Elastic constant C11 and volume per atom of crystals that contain strontium

The elastic constant C11 and volume per atom of 6 crystals that contain strontium were computed at the PBE+D3 level with CP2K 2026.2. The table below collects the results.

```
crystal     structure  C11 (GPa)  volume per atom (Å³)
SrO         rock salt        178                  17.2
Sr2Zn4InTl       R-3m         54                  23.3
SrLi4Se2I2     P4/mmm         43                  27.5
SrHg        CsCl type         49                  31.2
SrCd        CsCl type         37                  33.2
SrTl        CsCl type         34                  34.1
```

A larger volume per atom generally went together with a lower elastic constant C11. One exception was SrHg: its volume per atom was larger than that of SrLi4Se2I2 (31.2 Å³ against 27.5 Å³), yet its elastic constant C11 was higher (49 GPa against 43 GPa). The calculated elastic constant C11 was highest for SrO (178 GPa) and lowest for SrTl (34 GPa).